This step of the workflow collects the lattice parameter a, net spin moment per atom and degree of spin polarisation near the Fermi level of 7 crystals of space group Im-3m that contain cobalt, each calculated with PBEsol using VASP.

| crystal | a (Å) | net moment per atom (μB) | degree of spin polarisation (%) |
|---|---|---|---|
| Fe4Co3Pt | 5.72 | 2.1 | 72 |
| Ti3AlCo4 | 5.82 | 0.2 | 23 |
| Co3Cu5 | 5.60 | 0.5 | 70 |
| Ga4CoIr3 | 5.98 | 0.1 | 34 |
| Ti3Co5 | 5.74 | 0.3 | 58 |
| CoW7 | 6.24 | 0.2 | 15 |
| Al5Co3 | 5.80 | 0.1 | 7 |

Across most of the table, the crystals with a larger net spin moment per atom are the ones with a smaller lattice parameter a. Al5Co3 and CoW7 are one counterexample. The net spin moment per atom of CoW7 (0.2 μB) is larger than that of Al5Co3 (0.1 μB), but the lattice parameter a of CoW7 (6.24 Å) is larger than that of Al5Co3 (5.80 Å). The two ends of the lattice parameter a column are CoW7, whose value of 6.24 Å is the largest, and Co3Cu5, whose value of 5.60 Å is the smallest.